Densities of states near the Fermi level across crystals that contain nitrogen

Calculations with r2SCAN, run in VASP, supply the densities of states near the Fermi level of the 9 crystals that contain nitrogen in the table. We take the geometries from an earlier relaxation with PBEsol. The mean atomic mass in the table follows from the formula and not from the calculations.

```
crystal            DOS within 0.2 eV of the Fermi level (states/eV per atom)  mean atomic mass (u)
Cr4MoN5 (P-6m2)                                                         0.69                 37.40
Nb3VN4 (R-3m)                                                           0.57                 48.21
Ga4N (Pm-3m)                                                            0.49                 58.58
Hf2TiN2O (I4/mmm)                                                       0.46                 74.81
Hf3TiN4 (Pm-3m)                                                         0.36                 79.92
Hf3VN4 (P4/mmm)                                                         0.31                 80.31
Hf4TiCN4 (R3m)                                                          0.30                 82.99
TaNbN2 (P3m1)                                                           0.23                 75.47
AlWCN (P3m1)                                                            0.23                 59.21
```

On the whole, the mean atomic mass falls as the density of states near the Fermi level rises: where the density of states near the Fermi level is higher, the mean atomic mass is mostly lower. One exception involves Hf3TiN4 and AlWCN. Although Hf3TiN4 has the higher density of states near the Fermi level, with 0.36 states/eV per atom against 0.23 states/eV per atom, its mean atomic mass of 79.92 u is higher than that of AlWCN, 59.21 u. The comparison of Hf3VN4 with TaNbN2 gives a further counterexample. Here Hf3VN4 has the higher density of states near the Fermi level (0.31 states/eV per atom against 0.23 states/eV per atom), and its mean atomic mass nonetheless is higher (80.31 u against 75.47 u).